### The band gaps of crystals of space group Pm-3m that contain fluorine

Calculated band gaps are given for 6 crystals of space group Pm-3m that contain fluorine. The calculations were done with WC in Elk. Before these calculations, the structures had been relaxed with PBEsol. Unlike the other columns, the mean atomic mass is taken from the formula. No calculation is needed for it.

<table>
<tr><th>crystal</th><th>mean atomic mass (u)</th><th>band gap (eV)</th></tr>
<tr><td>Hg3NF3</td><td>96.11</td><td>0.000</td></tr>
<tr><td>Mg3NF3</td><td>20.56</td><td>3.710</td></tr>
<tr><td>KNa3F4</td><td>23.01</td><td>5.650</td></tr>
<tr><td>Na4ClF3</td><td>23.05</td><td>5.596</td></tr>
<tr><td>Li3OF</td><td>11.16</td><td>4.817</td></tr>
<tr><td>Na4Cl3F</td><td>27.16</td><td>5.059</td></tr>
</table>

Of all entries, the band gap of KNa3F4 is largest (5.650 eV). That of Hg3NF3 is smallest (0.000 eV). In this table, no clear relation is seen between mean atomic mass and band gap.